For 10 crystals that contain titanium, the product of resistivity and mean free path and volume per atom were calculated with PBEsol using the unnamed code, and the results are collected below.

| crystal | structure | resistivity × mean free path (×10⁻¹⁶ Ω m²) | volume per atom (Å³) |
|---|---|---|---|
| TiAl | P4/nmm | 10.3 | 16.1 |
| TiMoSi2Ge2 | F222 | 16.4 | 14.3 |
| Hf2TiNbN2 | Amm2 | 14.9 | 13.9 |
| TiMoSi4 | F222 | 19.5 | 13.5 |
| Ti2Pd | P4/nmm | 9.6 | 15.8 |
| TiPt | Pmma | 8.3 | 15.1 |
| TiNbAlW | P4mm | 21.7 | 16.1 |
| TiAl2Co | P4/mmm | 9.8 | 13.5 |
| TiNbMo | I4mm | 6.6 | 16.2 |
| Ti2Cd | I4/mmm | 16.2 | 17.6 |

TiNbAlW and TiNbMo have nearly the same volume per atom, 16.1 Å³ and 16.2 Å³, but their product of resistivity and mean free path differs clearly, 21.7 ×10⁻¹⁶ Ω m² against 6.6 ×10⁻¹⁶ Ω m². Knowing the volume per atom of a crystal here says little about its product of resistivity and mean free path.